The table covers 12 crystals that contain tin. Their volume per atom and longitudinal speed of sound were not measured but calculated, using rigid-ion Morse as implemented in LAMMPS. Mean atomic masses were taken from the formulas, not from the calculations.

```
crystal     structure  volume per atom (Å³)  mean atomic mass (u)  longitudinal speed of sound (km/s)
MnCoSn2O6          R3                  11.7                  44.7                               6.756
SiGeSn2O8       I-4m2                  11.2                  38.8                               7.310
BaSrZrSnO6       P4mm                  14.2                  53.1                               6.918
TiSiSn2O8        Immm                  10.6                  36.8                               8.337
ZrSn3O8           R-3                  11.2                  47.9                               7.699
BaCaSn2O6        Amm2                  13.5                  51.1                               6.375
Sr2ZrSnO6        Amm2                  14.0                  48.1                               7.215
GeSn3O8          C2/m                  11.3                  46.4                               7.620
NiSnO3            R3c                  11.1                  45.1                               6.889
Ti2Sn3O10        Cmmm                  11.3                  40.8                               8.010
SiGeSn2O8        Pmmm                  10.4                  38.8                               8.138
TiSnO4        P-42_1m                  11.2                  38.4                               8.242
```

In most pairs of crystals, the one with the higher longitudinal speed of sound had the lower mean atomic mass. An example that did not follow was ZrSn3O8 against MnCoSn2O6. The longitudinal speed of sound was 7.699 km/s for ZrSn3O8 and 6.756 km/s for MnCoSn2O6, yet the mean atomic mass of ZrSn3O8 (47.9 u) was higher than that of MnCoSn2O6 (44.7 u). Likewise, Sr2ZrSnO6 had a higher longitudinal speed of sound than NiSnO3, 7.215 km/s compared with 6.889 km/s. Its mean atomic mass, at 48.1 u, was nevertheless higher than the 45.1 u recorded for NiSnO3. The 3 crystals that contain titanium had a mean longitudinal speed of sound of 8.196 km/s, the others one of 7.213 km/s.